### Computed distance to the site's neighbours and change in volume per atom of point defects in crystals that contain germanium

The table lists distance to the site's neighbours and change in volume per atom for 17 point defects in crystals that contain germanium, all calculated with PET-OMat-S in UPET 0.3.1.

| crystal | crystal structure | defect | mean distance to neighbours (Å) | change in volume (%) |
|---|---|---|---|---|
| Sc2GeTe2Se2 | Imm2 | In-doped, cell of 35 atoms | 2.982 | 1.519 |
| Ir4SiGe3 | R3 | Sb-doped, cell of 32 atoms | 2.924 | 2.406 |
| Si4GeSn3 | P2 | Sb-doped, cell of 32 atoms | 2.726 | 0.171 |
| SiGe2 | Pmn2_1 | Sn-doped, cell of 24 atoms | 2.603 | 1.993 |
| Mn3Co3Ge2 | Amm2 | 12.5% Zn | 2.583 | 0.336 |
| Si3Ge8Sn5 | Pm | 12.5% P | 2.544 | -0.495 |
| Si2Ge3Sn | I-4m2 | 10% Ga, +1% biaxial strain in the (001) plane | 2.486 | 0.352 |
| Si3Ge | Cm | 25% As | 2.445 | -0.196 |
| Si7GeC6 | Imm2 | 7.14% In | 2.200 | 3.773 |
| SiGeSnN4 | Imma | Sb-doped, cell of 28 atoms | 2.105 | 2.459 |
| MnGeO3 | R-3 | Sn-doped, cell of 40 atoms | 2.083 | 1.923 |
| GeSn3O8 | Cmmm | Nb-doped, cell of 24 atoms | 2.043 | 0.607 |
| Si6GeC5 | Pmm2 | Al-doped, cell of 48 atoms | 2.020 | 0.651 |
| Ge2SiN4 | P2_1/m | O-doped, cell of 28 atoms | 1.901 | 0.364 |
| SiGeO4 | Cmmm | Al-doped, +1% biaxial strain in the (001) plane, cell of 24 atoms | 1.896 | 1.302 |
| MgZnGeSnO6 | R3 | Al-doped, cell of 40 atoms | 1.874 | -1.927 |
| Si3Ge2O10 | C2 | Al-doped, cell of 30 atoms | 1.753 | 4.503 |

Range of distance to the site's neighbours: from 1.753 Å for Al-doped Si3Ge2O10 up to 2.982 Å for In-doped Sc2GeTe2Se2. Plotted against each other, change in volume per atom and distance to the site's neighbours scatter without a clear trend in this set. Mean distance to the site's neighbours: 1.930 Å for the 5 crystals that contain oxygen, 2.460 Å for all others.